Below are the calculated work function and density of states near the Fermi level of 9 films with (001) faces. All values were obtained with r2SCAN in VASP. Prior to these calculations, the structures were relaxed with PBEsol.

```
crystal,crystal structure,film,work function (eV),DOS within 0.2 eV of the Fermi level (states/eV per atom)
WMoSi4(001),I4_1/amd,3.9 Å,4.53,1.05
LuBi(001),rock salt,12.3 Å,4.06,0.09
PdGe(001),Pnma,12.4 Å,4.57,0.41
FeNi2(001),P2/m,12.1 Å,5.06,0.83
FeCo(001),P2/c,3.4 Å,4.22,0.72
Ge3Sn4(001),C2/m,6.1 Å,4.10,0.33
LaMg2Ni(001),Cmcm,16.5 Å,3.28,0.47
FeNi(001),C2/m,17.0 Å,4.14,0.69
ZrN(001),rock salt,20.5 Å,2.05,0.33
```

The density of states near the Fermi level and the work function generally rise together across the table. The tendency does not hold for FeCo(001) and PdGe(001). Although FeCo(001) has the higher density of states near the Fermi level, 0.72 states/eV per atom compared with 0.41 states/eV per atom, its work function of 4.22 eV is smaller than the 4.57 eV of PdGe(001). The largest work function in the table belongs to FeNi2(001), at 5.06 eV. The smallest work function belongs to ZrN(001), at 2.05 eV.